# Grüneisen parameter, mean nearest-neighbour distance, formation energy and density computed for a set of crystals that contain tellurium

Listed below are 19 crystals that contain tellurium with their Grüneisen parameter, mean nearest-neighbour distance, formation energy and density, all calculated with PET-OMAD-S using UPET.

```
crystal	structure	Grüneisen parameter at 300 K	mean nearest-neighbour distance (Å)	formation energy (eV/atom)	density (g/cm³)
ReTeS	F-43m	-0.126	2.49	-0.41	9.1
Tl2Bi2TeSe3	Cm	1.722	3.01	-0.38	8.3
TaCu3Te4	P-43m	0.810	2.59	-0.20	7.3
GeTe	R3m	0.895	2.84	-0.10	6.4
Sn3Te2S	P-3m1	2.522	3.01	-0.34	6.3
ZnIn2Te4	I-4	0.554	2.70	-0.32	5.9
Cd4Te3Se	Cm	0.466	2.73	-0.41	5.8
Cd2TeSe	Cm	0.440	2.69	-0.46	5.8
Cd4TeSe3	P-43m	0.417	2.66	-0.51	5.7
Zn2CdTeSe2	P3m1	0.708	2.49	-0.53	5.6
CsYTe2	R-3m	1.346	3.24	-1.41	5.3
BeTe	zinc blende	0.795	2.43	-0.35	5.1
K3La2YTe6	C2/m	1.332	3.20	-1.35	4.7
KYTe2	R-3m	1.437	3.17	-1.40	4.7
Mg4TeSe3	Cm	0.289	2.60	-1.11	3.4
Rb6TeSe2	Immm	1.253	3.47	-1.03	3.3
Rb2Te	antifluorite	1.570	3.65	-0.98	3.3
NaLi3Te2	Pn-3m	1.143	2.91	-0.95	3.3
Na5Li3Te4	P-43m	1.298	3.01	-0.91	3.1
```

The values of Grüneisen parameter span from 2.522 for Sn3Te2S down to -0.126 for ReTeS. Most crystals with a larger Grüneisen parameter also show a larger mean nearest-neighbour distance.

The tendency does not hold for Tl2Bi2TeSe3 and Rb6TeSe2. Although Tl2Bi2TeSe3 has a larger Grüneisen parameter, 1.722 against 1.253, its mean nearest-neighbour distance of 3.01 Å is smaller than the 3.47 Å of Rb6TeSe2. For the 4 crystals that contain cadmium, the mean Grüneisen parameter is 0.508, against 1.123 for the rest.